# Crystals that contain scandium compared by band gap, static permittivity and electronic permittivity

For 6 crystals that contain scandium, the band gap, static permittivity and electronic permittivity were calculated with r2SCAN, using the unnamed plane-wave code. The results are collected in the table that follows.

| crystal | structure | band gap (eV) | static relative permittivity | electronic relative permittivity |
|---|---|---|---|---|
| LuScB2O6 | R-3 | 5.03 | 12 | 3.438 |
| ScBO3 | R-3c | 4.81 | 13 | 3.626 |
| YScNb2O8 | I-4 | 3.97 | 26 | 4.799 |
| ScNbO4 | I4_1/a | 3.84 | 33 | 5.172 |
| Sc2AlGaN4 | I-4 | 3.20 | 11 | 5.692 |
| ScZnGaO4 | R3m | 2.94 | 14 | 4.041 |

The band gap ranges from 2.94 eV for ScZnGaO4 to 5.03 eV for LuScB2O6. As a rule, though not without exceptions, the electronic permittivity falls as the band gap rises. The trend fails for ScNbO4 against ScZnGaO4: ScNbO4 leads in band gap (3.84 eV against 2.94 eV), but its electronic permittivity is higher (5.172 against 4.041).